Crystals that contain calcium and their band gap, minimum optical phonon frequency and volume per atom

For 15 crystals that contain calcium, we compute the band gap, minimum optical phonon frequency and volume per atom with PBEsol, using GPAW, and collect the results in the table below.

| crystal | band gap (eV) | min. optical phonon at Γ (cm⁻¹) | volume per atom (Å³) |
|---|---|---|---|
| Rb2Ca2BrCl5 (Cmmm) | 4.63 | -46.0 | 31.10 |
| CaCl2 (Pnnm) | 5.38 | 45.7 | 27.28 |
| CaLiSb (P4/nmm) | 0.74 | 78.3 | 24.38 |
| CaCl2 (fluorite) | 4.70 | 161.9 | 24.21 |
| Ca3SeC (Pm-3m) | 0.00 | -38.2 | 23.40 |
| CaMoS4 (I4_1/a) | 0.39 | 23.4 | 23.13 |
| CaGe2 (CdI2 type) | 0.00 | 154.3 | 22.65 |
| CaAl2S4 (spinel) | 2.39 | 119.4 | 20.75 |
| CaMgHfGe2 (Cmmm) | 0.00 | 82.9 | 20.30 |
| CaAgTeF (P4/nmm) | 1.33 | 55.8 | 20.07 |
| CaMnF6 (Fm-3m) | 2.40 | -41.9 | 16.58 |
| Sr2CaO3 (P-3m1) | 3.28 | 99.5 | 15.79 |
| Ca2ZrPbO6 (Fm-3m) | 2.97 | -239.2 | 14.12 |
| CaF2 (fluorite) | 7.21 | 252.9 | 13.31 |
| CaMoO3 (cubic perovskite) | 0.00 | -63.2 | 11.95 |

CaF2 has the highest minimum optical phonon frequency in the table (252.9 cm⁻¹), and Ca2ZrPbO6 has the lowest minimum optical phonon frequency (-239.2 cm⁻¹). For this set of crystals, knowing the minimum optical phonon frequency tells us little about the band gap. The 3 crystals that contain oxygen have a mean minimum optical phonon frequency of -67.6 cm⁻¹, while the others average 70.7 cm⁻¹. PBEsol usually gives band gaps that are smaller than the measured values. We list imaginary phonon frequencies as negative numbers in the table. Whenever one appears, the structure is not stable in the form we give it.